For 14 crystals that contain oxygen, we calculated the effective electron mass and minimum direct gap with LDA, using CP2K. The results are collected in the table that follows. One column is different in kind: the mean atomic mass is simply worked out from the formula of each crystal.

| crystal | electron mass (mₑ) | mean atomic mass (u) | minimum direct gap (eV) |
|---|---|---|---|
| CaH2O2 (P-3m1) | 0.46 | 15 | 4.2 |
| SiGe2SnO8 (C2/m) | 0.27 | 35 | 2.0 |
| YSbO4 (I4_1/amd) | 0.39 | 46 | 2.4 |
| ZrTi2GeO8 (P2) | 0.91 | 32 | 2.7 |
| ZrTi3O8 (Pm) | 1.62 | 30 | 3.2 |
| ZrTiPb2O6 (Amm2) | 0.28 | 65 | 2.1 |
| ZnCdSn2O6 (R3) | 0.18 | 51 | 1.3 |
| IClO (R-3) | 0.57 | 59 | 1.1 |
| GaPO4 (Pnma) | 0.44 | 27 | 4.0 |
| AlAgO2 (P6_3/mmc) | 0.52 | 42 | 2.7 |
| GaInO3 (R32) | 0.18 | 47 | 1.8 |
| ZrTiSn2O6 (Fm-3m) | 0.23 | 47 | 1.7 |
| ZnSnO2 (P4mm) | 0.47 | 54 | 1.8 |
| ZrTiPb2O6 (P4mm) | 0.77 | 65 | 1.9 |

The minimum direct gap and the mean atomic mass are broadly linked in an inverse way, in that crystals with a larger minimum direct gap mostly show a lower mean atomic mass. Compare ZrTiPb2O6 (Amm2) and ZrTiSn2O6: the minimum direct gap is larger for ZrTiPb2O6 (Amm2) (2.1 eV, against 1.7 eV), while the mean atomic mass is higher (65 u, against 47 u). If we separate the 4 crystals that contain tin from the rest, the mean minimum direct gap comes to 1.7 eV for that group and 2.6 eV for the others. No crystal here exceeds CaH2O2 in minimum direct gap, which reaches 4.2 eV, and none falls below IClO, at 1.1 eV.